## Calculated elastic constant C12, minimum optical phonon frequency and volume per atom of crystals that contain strontium

Below are the elastic constant C12, minimum optical phonon frequency and volume per atom for 11 crystals that contain strontium. I obtained every value from SevenNet-l3i5 calculations run in SevenNet 0.13.0.

```
crystal     structure  C12 (GPa)  min. optical phonon at Γ (cm⁻¹)  volume per atom (Å³)
Sr2CaTa3O9     P4/mmm      101.6                              -88                  13.3
Sr2LaTaO6         R-3       97.4                               68                  15.6
SrPbSb4O12      P-31m       97.1                               58                  15.2
SrNb2PbO6      P4/mmm       87.4                               34                  13.8
SrCd2F6         P-3m1       65.9                               66                  14.8
Sr2NbPbO6      P4/mmm       56.8                             -155                  15.2
SrSn2Sb2        P-3m1       39.1                               47                  34.0
Sr2NF           Fd-3m       34.5                               85                  19.3
SrCa2Sb2        P-3m1       30.0                               63                  36.5
SrMg4Ti         P-6m2       28.1                               54                  26.7
Sr3Ga           Fm-3m       16.3                               40                  37.4
```

Among these results, Sr3Ga has the lowest elastic constant C12 (16.3 GPa) and Sr2CaTa3O9 the highest elastic constant C12 (101.6 GPa). Broadly, a crystal with a higher elastic constant C12 has a smaller volume per atom in these results.

I note an exception in Sr2LaTaO6 compared with SrCd2F6: its elastic constant C12 is higher (97.4 GPa versus 65.9 GPa), while its volume per atom is larger (15.6 Å³ versus 14.8 Å³). Averaged over the 5 crystals that contain oxygen, the elastic constant C12 is 88.1 GPa. For the rest it is 35.6 GPa. In the table of phonon frequencies, I list imaginary frequencies as negative numbers. A negative entry therefore means that the structure is not stable in this form.